# Volume per atom, Young's modulus and maximum zone-centre phonon frequency without LO shift for crystals that contain phosphorus: calculated values

Here we have 13 crystals that contain phosphorus. Their volume per atom, Young's modulus and maximum zone-centre phonon frequency without LO shift were computed with PET-MAD-S 1.6, using UPET 0.3.1.

```
crystal           volume per atom (Å³)  Young's modulus (GPa)  max. phonon at Γ, no LO shift (cm⁻¹)
Zn3AsP (Cmme)                     19.0                  89.58                                 302.7
In2BAsP2 (Cm)                     20.9                 109.22                                 663.0
ZnGeAsP (R3m)                     21.5                  99.27                                 374.0
Ga2PN (P3m1)                      15.6                 158.24                                 573.4
In4Sb3P (Cm)                      32.4                  57.23                                 292.9
InBAsP (Pmm2)                     18.9                 116.43                                 619.0
AlIn4As2P3 (R3m)                  25.7                  78.41                                 432.7
Zn6As3P (R-3m)                    19.5                  79.69                                 278.4
Li2PbSbP (P4mm)                   23.4                  21.59                                 404.1
Al4P3N (P-43m)                    17.5                 155.65                                 521.0
AlGaIn4P6 (Cm)                    23.8                  92.52                                 404.8
Al7P3N4 (R3m)                     14.1                 172.55                                 800.2
Cd2PCl (P3m1)                     27.8                  23.21                                 311.2
```

There is a clear tendency in the table for a higher Young's modulus to come with a higher maximum zone-centre phonon frequency without LO shift. Look at Zn6As3P and Li2PbSbP to see that the rule is not strict: Zn6As3P has a higher Young's modulus (79.69 GPa against 21.59 GPa), but a lower maximum zone-centre phonon frequency without LO shift (278.4 cm⁻¹ against 404.1 cm⁻¹). Among the crystals that contain nitrogen, 3 in number, the mean maximum zone-centre phonon frequency without LO shift is 631.5 cm⁻¹. For the other crystals it is 408.3 cm⁻¹. Of all entries, Al7P3N4 has the highest maximum zone-centre phonon frequency without LO shift, at 800.2 cm⁻¹, and Zn6As3P the lowest, at 278.4 cm⁻¹. A word of caution: some of these crystals exist only on paper. Calculations of this kind don't show whether all of them can be made.